The values below are calculated, not measured. They give the densities of states near the Fermi level of 18 crystals that contain palladium, from PBEsol runs in Quantum ESPRESSO 7.5. Before these calculations, all structures had been relaxed with PBE. The mean atomic mass comes from the formula alone, not from the calculations.

| crystal | structure | mean atomic mass (u) | DOS within 0.2 eV of the Fermi level (states/eV per atom) |
|---|---|---|---|
| NiPdPt2 | Pmmm | 138.82 | 1.63 |
| AuPd3 | Cu3Au type | 129.06 | 1.35 |
| CoPdPt | I4mm | 120.14 | 0.96 |
| PdPt3Si4 | Pm | 100.50 | 0.24 |
| LaPd2As2 | I4/mmm | 100.32 | 0.34 |
| Pd5PtSiGe2 | Pm | 100.06 | 0.22 |
| Pd5PtSi3 | Amm2 | 90.16 | 0.21 |
| Pd4SiGe | P-6m2 | 87.73 | 0.51 |
| ScPdRu | Imma | 84.15 | 0.77 |
| Ni3Pd2 | R-3m | 77.78 | 1.72 |
| Pd4Si3Ge | Pm | 72.82 | 0.30 |
| V2FePd | P4/mmm | 66.04 | 1.05 |
| ZrPdP2 | P4/nmm | 64.90 | 0.53 |
| Cu6PdRuN2 | P4/mmm | 61.68 | 0.50 |
| PdS2 | I4_1/amd | 56.85 | 0.77 |
| NiPdSi2 | Pmn2_1 | 55.32 | 0.27 |
| Ni3PdSi3Ge | Pm | 54.92 | 0.34 |
| Al4CuPd | P4/mmm | 46.32 | 0.35 |

We see no clear link between the density of states near the Fermi level and the mean atomic mass in these data. Of the crystals here, 7 contain silicon. For them the mean density of states near the Fermi level is 0.30 states/eV per atom, against 0.91 states/eV per atom for the others.